# Calculated effective electron mass and density for crystals of two elements

Here you will find calculated values of the effective electron mass and density for 7 crystals of two elements. The calculations were done with PW91 in SIESTA.

\begin{tabular}{lrr}
\hline
crystal & electron mass (mₑ) & density (g/cm³) \\
\hline
TiO2 (I4\_1/amd) & 0.58 & 3.785 \\
MgO (wurtzite) & 0.33 & 2.712 \\
K2Se (antifluorite) & 0.32 & 2.301 \\
MgS (P6\_3mc) & 0.25 & 1.976 \\
InP (zinc blende) & 0.04 & 4.519 \\
MgCl2 (rutile) & 0.37 & 2.302 \\
SiO2 (P3\_121) & 0.65 & 2.601 \\
\hline
\end{tabular}

Of all crystals in the table, SiO2 has the largest effective electron mass (0.65 mₑ) and InP the smallest (0.04 mₑ). There is no clear connection between the effective electron mass and the density among these crystals. Among the crystals, 3 contain oxygen. Their mean effective electron mass is 0.52 mₑ, compared with 0.24 mₑ for the others.